We ran PBE+D3(BJ) calculations in VASP 6.6.1 for 13 crystals that contain arsenic and report their density and mean nearest-neighbour distance in the following table. The column with the mean atomic mass needs no calculation, since the formula fixes it.

| crystal | mean atomic mass (u) | density (g/cm³) | mean nearest-neighbour distance (Å) |
|---|---|---|---|
| Al2B2AsPN2 (P-6m2) | 26.19 | 3.0 | 1.85 |
| Al2B2AsPN2 (Pmm2) | 26.19 | 3.0 | 1.84 |
| Ca6As3Br2Cl (P31m) | 55.04 | 3.0 | 2.85 |
| AlB6As7 (Fmm2) | 44.02 | 3.9 | 1.97 |
| GaAsP2 (Cm) | 51.65 | 4.5 | 2.36 |
| Ga4As3P (P-43m) | 66.83 | 5.0 | 2.41 |
| GaIn3As3P (Amm2) | 83.74 | 5.3 | 2.54 |
| SbAsSeSI2 (P2_1) | 93.59 | 5.4 | 2.64 |
| TaInAs2Cl2 (Pm) | 86.09 | 5.6 | 2.55 |
| Sb2AsPF (C2/m) | 73.68 | 5.6 | 2.38 |
| Sc4Sb3AsTe4Se8 (R3m) | 88.11 | 5.7 | 2.74 |
| As8Se3S (P3m1) | 72.36 | 5.7 | 2.58 |
| Bi4Sb3AsTe6Se6 (Pm) | 125.78 | 7.1 | 2.94 |

Bi4Sb3AsTe6Se6 has the largest mean nearest-neighbour distance in the table, 2.94 Å, and Al2B2AsPN2 (Pmm2) the smallest, 1.84 Å. In most cases, the crystal with the higher mean atomic mass also has the larger mean nearest-neighbour distance. An example that does not fit is GaIn3As3P, whose mean atomic mass (83.74 u) is higher than that of Ca6As3Br2Cl (55.04 u), although its mean nearest-neighbour distance (2.54 Å) is smaller than that of Ca6As3Br2Cl (2.85 Å). These results say nothing about whether every crystal listed can actually be made. Some of them exist only on paper.